The table lists the net spin moment per atom and Fermi velocity of 12 crystals that contain titanium, all calculated with LDA in GPAW 26.7.0. The crystal structures were relaxed beforehand with PBEsol, a different method from the one used here.

| crystal | structure | net moment per atom (μB) | mean Fermi velocity (×10⁵ m/s) |
|---|---|---|---|
| TiCrCN | R3m | 0.188 | 2.055 |
| KTiPI | R3m | 0.246 | 1.115 |
| TiVSi | half-Heusler | 1.033 | 2.851 |
| KTiSe2 | R3m | 0.000 | 2.428 |
| TiCu | CsCl type | 0.215 | 2.174 |
| TiCo | CsCl type | 0.000 | 3.175 |
| KTiPCl | R3m | 0.242 | 1.000 |
| KTiPBr | R3m | 0.247 | 0.968 |
| TiCo2Ni | P4/mmm | 0.330 | 2.194 |
| TiCoSb | half-Heusler | 0.000 | 1.188 |
| HfTiN2 | P-6m2 | 0.000 | 2.493 |
| TiAu2 | I4/mmm | 0.000 | 1.614 |

Knowing the net spin moment per atom here tells you little about the Fermi velocity.